# Crystals of space group P2: lattice parameter b, lattice parameter a and band gap

Calculated values of lattice parameter b, lattice parameter a and band gap for 7 crystals of space group P2 follow. All runs used PBE in SIESTA.

```
crystal	b (Å)	a (Å)	band gap (eV)
ZrHfTiWSi8	4.9109	6.0841	0.00
K6BiSbO8	7.4630	5.9987	0.76
LaScSi2Ge2	5.6594	5.6737	0.00
HfNbSi2O8	5.3756	5.2663	0.00
CdHgW2O8	6.0242	5.1458	2.40
ZnCdW2O8	5.9596	4.9217	2.89
LuTa2AlO8	5.6896	4.7955	3.61
```

The lattice parameter a is largest for ZrHfTiWSi8 (6.0841 Å) and smallest for LuTa2AlO8 (4.7955 Å). As a rule, a larger lattice parameter a goes with a smaller band gap in this table. One exception: K6BiSbO8 has a larger lattice parameter a than HfNbSi2O8 (5.9987 Å against 5.2663 Å), while its band gap is larger (0.76 eV against 0.00 eV). The lattice parameter a averages 5.6747 Å over the 3 crystals that contain silicon and 5.2154 Å over all others.